Results for mean nearest-neighbour distance and longitudinal speed of sound of crystals of space group I4/mcm

This table contains 7 crystals of space group I4/mcm. Their mean nearest-neighbour distance and longitudinal speed of sound were computed in the unnamed plane-wave code with PBEsol.

```
crystal  mean nearest-neighbour distance (Å)  longitudinal speed of sound (km/s)
Th2Ag                                 3.0702                               3.207
Th2Al                                 3.0634                               3.371
Th2Cu                                 2.9710                               3.259
Na2Zn                                 2.9325                               3.598
RuSn2                                 2.7756                               4.850
Th2GaH4                               2.1954                               4.440
Th2AlH4                               2.1856                               4.637
```

A tendency is seen for the longitudinal speed of sound to fall as the mean nearest-neighbour distance rises: a larger mean nearest-neighbour distance mostly goes with a lower longitudinal speed of sound. Against the trend, a larger mean nearest-neighbour distance is found for Th2Al than for Th2Cu (3.0634 Å and 2.9710 Å), whereas the longitudinal speed of sound of Th2Al is higher: 3.371 km/s, compared with 3.259 km/s. For Th2Ag a mean nearest-neighbour distance of 3.0702 Å was obtained, the largest in the set, and for Th2AlH4 one of 2.1856 Å, the smallest.